Maximum gap near the Fermi level and maximum shift of a host atom calculated for point defects in crystals that contain indium

Calculated values of the maximum gap near the Fermi level and maximum shift of a host atom for 6 point defects in crystals that contain indium are summarized below. The calculations used PBE as implemented in VASP 6.6.1.

```
crystal     crystal structure                                                                                        defect  max. gap near the Fermi level (eV)  max. shift of a host atom (Å)
Al5GaInAs7                 Cm                                                    As vacancy (site 7 of 7), cell of 27 atoms                               0.396                           0.51
ScZnInO4                  R3m                                                             Cu interstitial, cell of 29 atoms                               0.464                           0.51
Ga3InN4                  Amm2  N vacancy (next to 3 Ga and 1 In), −0.5% biaxial strain in the (010) plane, cell of 31 atoms                               1.575                           0.41
Al3InSb4                P-43m                                                           Al-on-Sb antisite, cell of 32 atoms                               0.538                           0.25
GaInN2                   P3m1                                                     N vacancy (site 3 of 6), cell of 35 atoms                               0.538                           0.15
Sc6GaIn2N9              P-31m                                                     N vacancy (site 2 of 3), cell of 35 atoms                               0.454                           0.11
```

Sorting the crystals by maximum gap near the Fermi level does not bring any clear order into their maximum shifts of a host atom. Averaged over the 3 crystals that contain nitrogen, the maximum shift of a host atom is 0.22 Å. For the remaining crystals, the average is 0.42 Å.